For 8 crystals of two elements, we calculated density and volume per atom with PBE as implemented in VASP, and the results are collected below. Unlike the other columns, the mean atomic mass needs no calculation, since the formula fixes it.

| crystal | mean atomic mass (u) | density (g/cm³) | volume per atom (Å³) |
|---|---|---|---|
| Cu3Pt (Cu3Au type) | 96.4 | 12.37 | 12.95 |
| Zr2In3 (R-3m) | 105.4 | 7.24 | 24.17 |
| Bi2S3 (P-6m2) | 102.8 | 6.25 | 27.33 |
| Al4Pt (P-6m2) | 60.6 | 5.80 | 17.35 |
| Na2Hg (P6_3/mmc) | 82.2 | 4.76 | 28.64 |
| TaBr5 (P6_3/mmc) | 96.7 | 3.51 | 45.81 |
| Si5O (P-6m2) | 26.1 | 3.36 | 12.88 |
| Si3B4 (Cmmm) | 18.2 | 2.45 | 12.35 |

- At one end of the volume per atom range we find TaBr5 with 45.81 Å³, and at the other end Si3B4 with 12.35 Å³.
- The volume per atom and the mean atomic mass move in the same direction for most of these crystals, with a larger volume per atom generally meaning a higher mean atomic mass.
- Look at Na2Hg and Zr2In3 to see that the rule is not strict: Na2Hg has a larger volume per atom (28.64 Å³ against 24.17 Å³), but a lower mean atomic mass (82.2 u against 105.4 u).
- Although Cu3Pt and Si5O share nearly the same volume per atom, 12.95 Å³ and 12.88 Å³, their mean atomic masses of 96.4 u and 26.1 u are clearly different.

Keep in mind that volumes from PBE tend to be slightly larger than measured ones, which makes the densities slightly too low.